### Calculated outward shift of the neighbours, maximum shift of a host atom and maximum atomic spin moment for point defects in crystals that contain manganese

The table lists 9 point defects in crystals that contain manganese. For each one it gives the outward shift of the neighbours, maximum shift of a host atom and maximum atomic spin moment. All values were calculated with PBE in the unnamed plane-wave code.

| crystal | crystal structure | defect | mean outward shift of neighbours (Å) | max. shift of a host atom (Å) | max. spin moment of an atom (μB) |
|---|---|---|---|---|---|
| Li2Mn3CdO8 | R-3m | Li vacancy, cell of 27 atoms | 0.02 | 1.4 | 2.460 |
| MnTe | NiAs type | Te vacancy, cell of 35 atoms | 0.32 | 0.4 | 4.054 |
| Cs2MnTe2 | Ibam | Te vacancy, cell of 29 atoms | -0.23 | 0.3 | 4.197 |
| Mn3P2 | C2/m | Mn vacancy (11-fold site), cell of 29 atoms | -0.01 | 0.2 | 2.414 |
| MnHgO3 | cubic perovskite | Hg-on-Mn antisite, cell of 40 atoms | 0.15 | 0.2 | 2.377 |
| Na4Li2MnCl8 | I4/mmm | Na-on-Li antisite, cell of 30 atoms | 0.10 | 0.1 | 4.382 |
| Li2MgMn3O8 | R-3m | Mn-on-Li antisite, cell of 28 atoms | -0.01 | 0.1 | 3.670 |
| MnAu2 | I4/mmm | Mn vacancy, cell of 26 atoms | -0.04 | 0.1 | 3.904 |
| MnNi6O8 | Fm-3m | Mn-on-Ni antisite, cell of 30 atoms | 0.03 | 0.0 | 3.729 |

Of all crystals in the table, the Te vacancy in MnTe has the largest outward shift of the neighbours (0.32 Å). The Te vacancy in Cs2MnTe2 has the smallest outward shift of the neighbours (-0.23 Å). The outward shift of the neighbours does not tell you much about the maximum shift of a host atom here. We see no clear trend.